## Table of density of states near the Fermi level and defect formation energy for point defects in crystals that contain nickel

Listed here are 12 point defects in crystals that contain nickel together with their density of states near the Fermi level and defect formation energy, each obtained from a PBEsol calculation in GPAW.

| crystal | crystal structure | defect | DOS within 0.4 eV of the Fermi level (states/eV per atom) | defect formation energy (eV) |
|---|---|---|---|---|
| KIn9Ni2 | P6/mmm | Ni vacancy, cell of 23 atoms | 0.38 | 0.80 |
| NiSi | P2_13 | Ni-on-Si antisite, cell of 32 atoms | 0.34 | −2.32 |
| TiCoNiSi6 | P3m1 | Si vacancy (next to 1 Co, 3 Ni and 6 Si), cell of 35 atoms | 0.37 | 2.05 |
| Al2NiRu | Heusler | Al-on-Ru antisite, cell of 32 atoms | 0.41 | 1.85 |
| NiPdSi4 | R-3m | Si-on-Pd antisite, cell of 24 atoms | 0.32 | 1.89 |
| CaNi4Si2Pb | P-6m2 | Pb vacancy, cell of 31 atoms | 0.60 | 1.94 |
| CoNiSi4 | P4/mmm | C interstitial, cell of 25 atoms | 0.23 | 4.25 |
| NiP3 | Im-3 | P vacancy, cell of 31 atoms | 0.38 | 1.29 |
| NiH | rock salt | H vacancy, cell of 31 atoms | 0.54 | 0.34 |
| NiSi2 | fluorite | Ni-on-Si antisite, cell of 24 atoms | 0.30 | −0.90 |
| CoNi2O3 | P-3m1 | Co vacancy, cell of 23 atoms | 0.96 | −1.18 |
| V13Ni3 | P4/mmm | Ni vacancy (site 1 of 3), cell of 31 atoms | 1.19 | 2.58 |

The defect formation energy ranges from −2.32 eV for the Ni-on-Si antisite in NiSi to 4.25 eV for the C interstitial in CoNiSi4. For the crystals listed, the defect formation energy and the density of states near the Fermi level appear to be unrelated in any clear way.